Crystals that contain zirconium: Fermi velocity and density of states near the Fermi level

Using WC in FLEUR, the Fermi velocity and density of states near the Fermi level were calculated for 13 crystals that contain zirconium, and the results are tabulated below. Before the calculations, the structures were relaxed using PBE. The mean atomic mass is not a calculated result but follows from the formula.

| crystal | structure | mean Fermi velocity (×10⁵ m/s) | mean atomic mass (u) | DOS within 0.2 eV of the Fermi level (states/eV per atom) |
|---|---|---|---|---|
| ZrWC2 | P-6m2 | 4.8 | 75 | 0.17 |
| Zr2CN | P4/mmm | 7.9 | 52 | 0.26 |
| ZrHfN2 | P-6m2 | 5.7 | 74 | 0.28 |
| ZrHfCN | P3m1 | 5.0 | 74 | 0.32 |
| ZrN | rock salt | 10.1 | 53 | 0.34 |
| ZrCrN2 | P4/mmm | 5.5 | 43 | 0.37 |
| Zr2Au | I4/mmm | 4.2 | 126 | 0.53 |
| ZrS | P4/nmm | 5.1 | 62 | 0.64 |
| Zr3Al | Cu3Au type | 3.2 | 75 | 0.75 |
| ZrWGe2 | P-6m2 | 3.6 | 105 | 0.92 |
| Zr2HfZn | Heusler | 2.9 | 107 | 1.21 |
| Zr2HfGa | Heusler | 2.6 | 108 | 1.30 |
| Zr2HfIn | Heusler | 2.3 | 119 | 1.45 |

- As a tendency, a higher Fermi velocity goes with a lower mean atomic mass.
- Zr2Au and Zr2HfZn run against this: Zr2Au has the higher Fermi velocity (4.2 ×10⁵ m/s against 2.9 ×10⁵ m/s), yet its mean atomic mass is higher, 126 u against 107 u.
- Another exception is ZrN. Although it has a higher Fermi velocity than ZrCrN2 (10.1 ×10⁵ m/s compared with 5.5 ×10⁵ m/s), its mean atomic mass of 53 u is higher than the 43 u found for ZrCrN2.
- Averaged over the 5 crystals that contain nitrogen, the Fermi velocity is 6.8 ×10⁵ m/s. The remaining crystals average 3.6 ×10⁵ m/s.